**Table of densities of states near the Fermi level for crystals of three elements**

This report covers 11 crystals of three elements. Their densities of states near the Fermi level were obtained from rSCAN calculations carried out with VASP. The crystal structures were relaxed beforehand with PBEsol, a different method from the one used for these values. The mean atomic mass is included for reference and is simply worked out from the formula of each crystal.

\begin{tabular}{lrrr}
\hline
crystal & structure & mean atomic mass (u) & DOS within 0.2 eV of the Fermi level (states/eV per atom) \\
\hline
PC2N & P222\_1 & 17.3 & 0.047 \\
Fe3NiP4 & Pm & 43.8 & 0.311 \\
TiNb2N3 & P-3m1 & 45.9 & 0.415 \\
Ni6Si2B & P-62m & 46.6 & 0.420 \\
Nb5C2N3 & R-3m & 53.1 & 0.416 \\
MoSnS4 & Cmmm & 57.1 & 0.453 \\
Nb2SiAs & P6\_3/mmc & 72.2 & 0.384 \\
BaBiO3 & cubic perovskite & 78.9 & 0.151 \\
SiGe2Pb & R3m & 95.1 & 0.104 \\
Ta2WN3 & P-6m2 & 98.0 & 0.361 \\
Au3PdSn4 & P-3m1 & 146.5 & 0.304 \\
\hline
\end{tabular}

The density of states near the Fermi level spans the range from 0.047 states/eV per atom for PC2N to 0.453 states/eV per atom for MoSnS4. We looked for a trend between the density of states near the Fermi level and the mean atomic mass here and found none worth stating.